Results for films with (110) faces: surface energy and mean nearest-neighbour distance

The table lists the surface energy and mean nearest-neighbour distance of 14 films with (110) faces, which we calculate with PET-OMat-S in UPET 0.3.1.

```
crystal        crystal structure    film  surface energy (J/m²)  mean nearest-neighbour distance (Å)
GeN2(110)                   Pa-3   6.6 Å                    2.0                                1.580
LiAgF2(110)                I-42d   7.3 Å                    0.3                                1.915
GaN(110)             zinc blende  11.2 Å                    1.7                                1.933
Fe3NiB2(110)                Fmm2   3.6 Å                    2.4                                1.972
Mg2SbN3(110)              Cmc2_1   5.1 Å                    1.5                                1.993
NbVN2(110)                Cmc2_1   3.9 Å                    2.5                                2.023
HfTiN2(110)               P4/mmm   4.4 Å                    1.2                                2.120
HfTiCN(110)               P4/mmm  11.0 Å                    1.3                                2.156
ZrN(110)               rock salt   9.7 Å                    2.3                                2.210
AlP(110)             zinc blende  11.6 Å                    0.9                                2.357
V2FePd(110)               P4/mmm   7.6 Å                    2.3                                2.445
Mn3Ge(110)                 Fm-3m   8.0 Å                    1.9                                2.460
CoNiCuIr(110)               Pmm2   4.2 Å                    1.9                                2.497
Mo5As4(110)                 I4/m  13.7 Å                    0.8                                2.527
```

The surface energy ranges from 0.3 J/m² for LiAgF2(110) to 2.5 J/m² for NbVN2(110). Sorting by mean nearest-neighbour distance leaves the surface energy without a clear pattern. A close match in mean nearest-neighbour distance (1.915 Å for LiAgF2(110), 1.933 Å for GaN(110)) does not carry over to the surface energy, which is 0.3 J/m² for LiAgF2(110) and 1.7 J/m² for GaN(110).